## Distance to the site's neighbours, maximum atomic spin moment and substitution energy across point defects in crystals that contain tellurium

Below are 9 point defects in crystals that contain tellurium with their distance to the site's neighbours, maximum atomic spin moment and substitution energy, all computed at the r2SCAN+rVV10 level using the unnamed code.

| crystal | crystal structure | defect | mean distance to neighbours (Å) | max. spin moment of an atom (μB) | substitution energy (eV) |
|---|---|---|---|---|---|
| PbTe | rock salt | Ni-doped, cell of 32 atoms | 3.015 | 1.4 | 2.01 |
| MgTe | wurtzite | Ti-doped, cell of 48 atoms | 2.802 | 1.7 | 1.39 |
| GeSb2Te2Se2 | – | Bi-doped, sheet, cell of 28 atoms | 2.968 | 0.1 | 0.72 |
| Cd2TeSe | P-4m2 | V-doped, cell of 32 atoms | 2.633 | 2.4 | 0.53 |
| Mg2AlAgTe4 | I-42m | Ti-doped, cell of 40 atoms | 2.690 | 1.0 | 0.27 |
| WMoTe4 | Cm | Cr-doped, cell of 36 atoms | 2.680 | 2.4 | 0.02 |
| ZnAg2GeTe4 | I-4 | V-doped, cell of 32 atoms | 2.582 | 1.7 | -0.18 |
| Ge2Sb2Te5 | P-3m1 | Mn-doped, cell of 36 atoms | 2.785 | 4.5 | -0.74 |
| HgTe | zinc blende | Mn-doped, cell of 32 atoms | 2.720 | 4.5 | -0.77 |

Crystals with a higher substitution energy tend to have a smaller maximum atomic spin moment. Compare Ti-doped MgTe and Ti-doped Mg2AlAgTe4: Ti-doped MgTe has the higher substitution energy, 1.39 eV against 0.27 eV, yet its maximum atomic spin moment of 1.7 μB is larger than the 1.0 μB found for Ti-doped Mg2AlAgTe4. The defects are neutral, and their energies are for atoms exchanged with the pure elements.